# Calculated mean nearest-neighbour distance, band gap and density for crystals that contain iodine

The values in this table were calculated, not taken from elsewhere: mean nearest-neighbour distance, band gap and density for 8 crystals that contain iodine, from optB88-vdW runs in SIESTA 5.4.2.

```
crystal    structure  mean nearest-neighbour distance (Å)  band gap (eV)  density (g/cm³)
ScV2IN2        P-6m2                               2.1733            0.0             5.79
ZrTiI2N2        Pmm2                               2.3577            0.4             5.07
YIO           P4/nmm                               2.6281            3.3             5.36
Au2PTe3I2         Pm                               2.8102            0.0             7.42
MgI2       CdI2 type                               2.9623            3.4             4.38
Bi2Te2ICl       P3m1                               3.1026            1.0             6.33
Tl2ICl          Amm2                               3.2058            1.5             6.46
BaI2            R-3m                               3.4691            3.7             4.40
```

Of all the crystals in the table, BaI2 came out with the largest mean nearest-neighbour distance, 3.4691 Å, while ScV2IN2 came out with the smallest mean nearest-neighbour distance, 2.1733 Å. There was a general tendency for a larger mean nearest-neighbour distance to go with a larger band gap. One exception was Bi2Te2ICl: its mean nearest-neighbour distance was larger than that of YIO (3.1026 Å against 2.6281 Å), yet its band gap was smaller (1.0 eV against 3.3 eV).